The following band gap on the k-point mesh and formation energy of 11 crystals of space group P3m1 were calculated with VASP at the PBE+U level. A gap below 0.1 eV counts as zero.

| crystal | gap on the k-point mesh (eV) | formation energy (eV/atom) |
|---|---|---|
| LiErV3O8 | 1.47 | -2.77 |
| YV3CuO8 | 0.85 | -2.51 |
| NaYCr3O8 | 0.73 | -2.31 |
| Ba3MnOs2O9 | 0.59 | -2.36 |
| MnCo4O5 | 0.38 | -1.41 |
| Zn4CoO5 | 0.32 | -1.68 |
| MgMn4O5 | 0.11 | -2.15 |
| LaCr3CuO8 | 0.00 | -2.24 |
| MgMnZn8O10 | 0.00 | -1.92 |
| Zn7CdCo2O10 | 0.00 | -1.62 |
| MnHg4O5 | 0.00 | -0.79 |

- The band gap on the k-point mesh tends to run against the formation energy: a higher formation energy usually comes with a smaller band gap on the k-point mesh.
- MnCo4O5 and LaCr3CuO8 go against this tendency: MnCo4O5 has the higher formation energy (-1.41 eV/atom against -2.24 eV/atom), yet its band gap on the k-point mesh is larger (0.38 eV against 0.00 eV).
- Averaged over the 3 crystals that contain cobalt, the formation energy is -1.57 eV/atom, compared with -2.13 eV/atom for the rest.

Some of these crystals exist only on paper. Calculations of this kind leave open whether they can be made.